For 11 crystals of space group R-3m that contain germanium, the shear modulus, elastic constant C13, minimum optical phonon frequency and elastic constant C11 given below were calculated at the PET-OMat-S level using UPET.

```
crystal,shear modulus (GPa),C13 (GPa),min. optical phonon at Γ (cm⁻¹),C11 (GPa)
Ge3SnTe4,27,31.59,-81.4,75.8
NiRuGe4,22,97.97,59.1,146.3
CoPtSi2Ge2,32,110.96,67.8,168.1
CoNiGe4,33,103.58,74.4,165.0
CoPdSi2Ge2,40,86.20,76.8,174.4
CoNiSi2Ge2,40,116.05,85.9,194.7
CoRuSi2Ge2,37,127.26,98.2,176.4
GeSn5N8,99,61.88,102.3,317.9
TaVGe2,42,128.72,116.7,195.7
ZrTaGe2,43,117.54,119.8,185.2
CrFeCo4Ge2,78,100.27,127.7,314.4
```

A higher shear modulus is, for the most part, accompanied by a higher minimum optical phonon frequency. The tendency does not hold for GeSn5N8 compared with ZrTaGe2. Although the shear modulus of GeSn5N8 is higher, 99 GPa as opposed to 43 GPa, its minimum optical phonon frequency of 102.3 cm⁻¹ is lower than the 119.8 cm⁻¹ of ZrTaGe2. In terms of minimum optical phonon frequency, CrFeCo4Ge2 (127.7 cm⁻¹) and Ge3SnTe4 (-81.4 cm⁻¹) mark the two ends of the range. The group series CoNiSi2Ge2 85.9 cm⁻¹, CoPdSi2Ge2 76.8 cm⁻¹, CoPtSi2Ge2 67.8 cm⁻¹ shows a steady decrease in minimum optical phonon frequency from each member to the next. In the table of phonon frequencies, a negative value denotes an imaginary frequency. Its presence indicates that the structure is not stable in this form.